Table contents: volume per atom and density of 11 crystals of space group P3m1 that contain oxygen, from MACE-MPA-0 calculations performed with MACE 0.3.16. Unlike the other columns, the mean atomic mass follows from the chemical formula rather than from calculation.

| crystal | mean atomic mass (u) | volume per atom (Å³) | density (g/cm³) |
|---|---|---|---|
| Ti3GeO8 | 29 | 23.924 | 2.0 |
| Mg3Zn2GeO6 | 31 | 12.934 | 4.0 |
| AlGaCO | 31 | 12.405 | 4.2 |
| MgCu3O4 | 35 | 11.781 | 4.9 |
| Cd2SO | 68 | 21.292 | 5.3 |
| MgZn4Cd3O8 | 47 | 13.987 | 5.6 |
| Zn7CdO8 | 44 | 12.922 | 5.6 |
| Zn2Cd3CuO6 | 52 | 14.453 | 6.0 |
| ZnCd2SnO4 | 59 | 16.187 | 6.1 |
| Zn3HgO4 | 58 | 13.715 | 7.0 |
| LaLuO3 | 72 | 14.674 | 8.2 |

In most cases the density is higher where the mean atomic mass is higher. Compared with Zn2Cd3CuO6, Cd2SO has a higher mean atomic mass (68 u against 52 u), while its density is lower (5.3 g/cm³ against 6.0 g/cm³). Cd2SO is the less dense of the two even though its atoms are heavier. The reason is volume: its volume per atom is 21.292 Å³, compared with 14.453 Å³ for Zn2Cd3CuO6, and density equals mean atomic mass divided by volume per atom.